For this report, the distance to the site's neighbours and change in volume per atom of 9 point defects in crystals that contain sulfur were calculated with PET-MAD-S 1.6 using UPET, and the results are collected in the following table.

```
crystal     crystal structure                      defect  mean distance to neighbours (Å)  change in volume (%)
Pb3TeSeS                 P3m1   P-doped, cell of 24 atoms                            3.025                 -1.48
Sn4Se5S3                   Cm  Br-doped, cell of 24 atoms                            2.903                  2.23
InS                      Pnnm                    6.25% Te                            2.883                  1.35
Zn6Te5S                    Cm  Cd-doped, cell of 36 atoms                            2.792                  1.21
Zn2Cd2TeS3               P3m1                      25% In                            2.545                  5.59
CuAsS                    Pnma  Ge-doped, cell of 24 atoms                            2.417                 -0.18
GaCuSeS                  P3m1                      25% As                            2.405                  0.61
PdS                    P4_2/m                    12.5% Au                            2.371                  1.10
Zn6TeSe3S2                 P2   P-doped, cell of 24 atoms                            2.326                 -1.27
```

Of all the crystals in the table, Zn2Cd2TeS3 with 25% In has the largest change in volume per atom at 5.59 %, while P-doped Pb3TeSeS has the smallest change in volume per atom at -1.48 %. Comparing the change in volume per atom with the distance to the site's neighbours, no clear relation between the two can be seen for these crystals. Among the 4 crystals that contain selenium, the change in volume per atom averages 0.02 %, whereas the other crystals average 1.81 %.